**Computed minimum direct gaps of selected crystals of space group P-3m1**

The following entries cover 13 crystals of space group P-3m1. Their minimum direct gaps are calculated values, obtained with HSE06@PBE in GPAW. The crystal structures had previously been relaxed with PBEsol. Unlike the other columns, the mean atomic mass comes from the formula rather than from the calculations.

| crystal | mean atomic mass (u) | minimum direct gap (eV) |
|---|---|---|
| Sn6SeS5 | 79 | 0.20 |
| Na2PdC2 | 35 | 1.72 |
| Al2GaInS6 | 43 | 1.95 |
| CaMg2Sb2 | 66 | 1.99 |
| BaMg2Sb2 | 86 | 2.18 |
| CaBe2P2 | 24 | 2.35 |
| Bi2SO2 | 96 | 2.82 |
| Na2InCl3 | 45 | 3.60 |
| Hf2SnO6 | 64 | 4.82 |
| La2SO2 | 68 | 4.84 |
| ZrHf2O6 | 60 | 5.63 |
| Ca2SiO4 | 25 | 6.02 |
| BaZn2F6 | 42 | 6.49 |

The minimum direct gap is largest for BaZn2F6 and smallest for Sn6SeS5, the two values being 6.49 eV and 0.20 eV. Sorting the crystals by minimum direct gap leaves the mean atomic mass without any clear pattern.